**Crystals that contain tin: density and maximum atomic spin moment**

The table lists density and maximum atomic spin moment for 7 crystals that contain tin. All values were calculated with r2SCAN in GPAW.

```
crystal            density (g/cm³)  max. spin moment of an atom (μB)
VRh2Sn (I4/mmm)              10.14                              1.67
TiCo2Sn (Heusler)             8.49                              1.24
Sr2RuSnO6 (I4/m)              6.38                              1.50
FeCu2SnS4 (I-42m)             4.52                              3.25
FeCu2SnS4 (Fmm2)              4.51                              3.24
SrMnSn (P4/nmm)               5.16                              4.04
MnPtSn (P4_2/mmc)            10.04                              4.14
```

VRh2Sn has the highest density, at 10.14 g/cm³. FeCu2SnS4 (Fmm2) has the lowest, at 4.51 g/cm³. Sorting by maximum atomic spin moment gives no clear order in density. The two look unrelated in this set.